All entries in the table come from HSE06 calculations in the unnamed plane-wave code and give the net spin moment per atom, band gap and mean nearest-neighbour distance of 10 crystals of space group Immm.

```
crystal      net moment per atom (μB)  band gap (eV)  mean nearest-neighbour distance (Å)
Mg2NiO3                          0.00            5.3                               2.0902
Mg2VO3                           0.00            3.3                               2.0907
BaY2NiO5                         0.22            3.0                               2.2060
HfVSn2O8                         0.08            2.8                               1.9861
Ti3VO8                           0.08            2.3                               1.9243
Al2InFe3Co6                      1.47            0.0                               2.4638
Sr2MnO3                          0.57            0.0                               2.1355
Ti3WO8                           0.17            0.0                               1.9449
V3GeS8                           0.25            0.0                               2.3239
Ir3WO8                           0.08            0.0                               1.9394
```

The net spin moment per atom is usually smaller where the band gap is larger. The trend does not hold for BaY2NiO5 and Ir3WO8, among others: BaY2NiO5 has the larger band gap of the two (3.0 eV against 0.0 eV) but a larger net spin moment per atom (0.22 μB against 0.08 μB).